Computed static permittivity, Young's modulus and effective hole mass for crystals of space group C2/m

The table lists the static permittivity, Young's modulus and effective hole mass of 9 crystals of space group C2/m, all calculated with PBEsol in VASP 6.6.1.

| crystal | static relative permittivity | Young's modulus (GPa) | hole mass (mₑ) |
|---|---|---|---|
| Si3GeO8 | 11.5 | 460 | 1.2 |
| Sc2AlIn3N6 | 49.5 | 289 | 0.5 |
| LuYO3 | 20.7 | 136 | 0.9 |
| LiNbO3 | 17.9 | 102 | 1.5 |
| NaLi2Y3S6 | 17.7 | 79 | 0.9 |
| CaMg2C3N6 | 8.5 | 73 | 1.1 |
| CaMgC2N4 | 8.5 | 61 | 1.1 |
| CaCd2C3N6 | 10.7 | 61 | 1.3 |
| Ca2CdC3N6 | 9.5 | 56 | 1.1 |

On the whole, the static permittivity grows with the Young's modulus: where the Young's modulus is higher, the static permittivity is mostly higher too. Compare Si3GeO8 with LuYO3: the Young's modulus of Si3GeO8, 460 GPa, exceeds that of LuYO3, 136 GPa, yet the static permittivity of Si3GeO8, 11.5, is lower than the 20.7 of LuYO3. The 4 crystals that contain calcium have a mean Young's modulus of 63 GPa, the others one of 213 GPa.